# Crystals of three elements, band gaps

I calculated the band gaps of 13 crystals of three elements with LDA, using Quantum ESPRESSO, and collected the results in the table below. The structures used here had already been relaxed with HSE06. Note on the mean atomic mass: it is derived from the formula, not from the calculations.

```
crystal	structure	mean atomic mass (u)	band gap (eV)
YTaO4	C2/c	55.6	4.03
LiNbO3	R3c	29.6	3.61
AlBN2	R3m	16.5	3.10
MgGeO3	Cmcm	29.0	2.95
K3SbO4	P-43n	37.9	2.60
AlCuO2	R-3m	30.6	1.94
CaHfN2	P4/nmm	61.6	1.73
SrPbO2	P-3m1	81.7	0.98
SrSiAs2	I-42d	66.4	0.74
MgGeAs2	I-42d	61.7	0.58
Mg2AsP7	P1	34.0	0.33
GaCuTe2	I-42d	97.1	0.18
AgInTe2	I-42d	119.5	0.00
```

I find the largest band gap for YTaO4 (4.03 eV) and the smallest band gap for AgInTe2 (0.00 eV). On the whole, a higher mean atomic mass goes with a smaller band gap in this table.

This does not hold for YTaO4 and MgGeO3: YTaO4 has the higher mean atomic mass of the two, 55.6 u against 29.0 u, and still the larger band gap, 4.03 eV against 2.95 eV. I split the table into the 6 crystals that contain oxygen and the others. The mean band gap is 2.69 eV for the first group and 0.95 eV for the second.